The table below lists the formation energy, lattice parameter a, maximum zone-centre phonon frequency without LO shift and minimum optical phonon frequency of 10 crystals of space group Fm-3m that contain chlorine, all calculated with PET-MAD-S 1.6 in UPET.

| crystal | formation energy (eV/atom) | a (Å) | max. phonon at Γ, no LO shift (cm⁻¹) | min. optical phonon at Γ (cm⁻¹) |
|---|---|---|---|---|
| Cs2LaTlCl6 | −2.26 | 11.606 | 272 | −46.6 |
| Rb2PbClF6 | −2.13 | 9.549 | 494 | −91.2 |
| Li6MgCl8 | −2.10 | 10.275 | 400 | 111.5 |
| K2PbClF6 | −2.07 | 9.466 | 496 | −110.1 |
| Na2PbClF6 | −1.84 | 9.459 | 490 | −125.6 |
| Cs2CdPbCl6 | −1.80 | 10.921 | 284 | −48.4 |
| Cs2GeCl6 | −1.68 | 10.327 | 296 | 68.8 |
| Cs2CdHgCl6 | −1.62 | 10.585 | 279 | 18.3 |
| Li3WCl6 | −1.20 | 9.692 | 359 | −195.5 |
| Ag2AuAsCl6 | −0.28 | 10.009 | 313 | −115.7 |

On the whole, crystals with a higher maximum zone-centre phonon frequency without LO shift have a smaller lattice parameter a, although the pattern is not perfect. Rb2PbClF6 goes against this. Its maximum zone-centre phonon frequency without LO shift is higher than that of Na2PbClF6 (494 cm⁻¹ against 490 cm⁻¹), yet its lattice parameter a is larger (9.549 Å against 9.459 Å). Going down the group in the series Na2PbClF6 9.459 Å, K2PbClF6 9.466 Å, Rb2PbClF6 9.549 Å, the lattice parameter a goes up at every step. In the table above, a negative phonon frequency is used to denote an imaginary frequency, which indicates that the structure is not stable in this form.